# Debye temperature, volume per atom and lattice parameter c of selected crystals of the NiAs type

The table below lists Debye temperature, volume per atom and lattice parameter c for 9 crystals of the NiAs type, calculated with PET-MAD-S 1.6 in UPET.

```
crystal  elastic Debye temperature (K)  volume per atom (Å³)  c (Å)
CdTe                                91                28.578   7.15
NaBr                               196                27.058   7.47
AlAs                               316                18.215   6.00
SiGe                               337                17.741   5.98
NbS                                488                15.665   6.68
YN                                 530                14.997   5.98
AlCu                               431                13.295   8.07
HfC                                434                13.236   5.77
AlN                               1104                 8.377   4.86
```

Volume per atom and Debye temperature run against each other here: a larger volume per atom mostly comes with a lower Debye temperature. The tendency breaks for NbS and AlCu. Although the volume per atom of NbS (15.665 Å³) is larger than that of AlCu (13.295 Å³), the Debye temperature of NbS (488 K) is higher than that of AlCu (431 K). Another case of this kind concerns YN and HfC. Of the two, YN has the larger volume per atom, 14.997 Å³ as opposed to 13.236 Å³, whereas its Debye temperature is higher: 530 K against 434 K for HfC. Of all entries, CdTe has the largest volume per atom, at 28.578 Å³. AlN has the smallest, at 8.377 Å³.